## Calculated formation energy, mean nearest-neighbour distance, density of states near the Fermi level and density for crystals that contain germanium

For 7 crystals that contain germanium, the formation energy, mean nearest-neighbour distance, density of states near the Fermi level and density were calculated with PBEsol, using VASP 6.6.1, and are collected in the following table.

```
crystal            formation energy (eV/atom)  mean nearest-neighbour distance (Å)  DOS within 0.2 eV of the Fermi level (states/eV per atom)  density (g/cm³)
TiGe (I-4m2)                          -0.3584                                 2.54                                                        0.4            6.045
InAg2Ge (Heusler)                      0.1416                                 2.91                                                        0.5            8.833
ZrAgGe (I4/mmm)                       -0.5605                                 2.72                                                        0.3            8.390
VSiGe (F222)                          -0.3649                                 2.50                                                        0.6            6.288
Si5GeC4 (I-4m2)                       -0.0061                                 1.94                                                        0.1            3.638
TiGe (Cmcm)                           -0.6709                                 2.54                                                        0.5            6.395
Zr4Ge3Sn (P3m1)                       -0.1422                                 2.69                                                        0.6            6.825
```

The mean nearest-neighbour distance and the density broadly rise together: the crystals with a larger mean nearest-neighbour distance mostly have a higher density. Against this tendency, TiGe (I-4m2) has a larger mean nearest-neighbour distance than VSiGe (2.54 Å against 2.50 Å) and still a lower density (6.045 g/cm³ against 6.288 g/cm³). The density ranges from 3.638 g/cm³ for Si5GeC4 to 8.833 g/cm³ for InAg2Ge.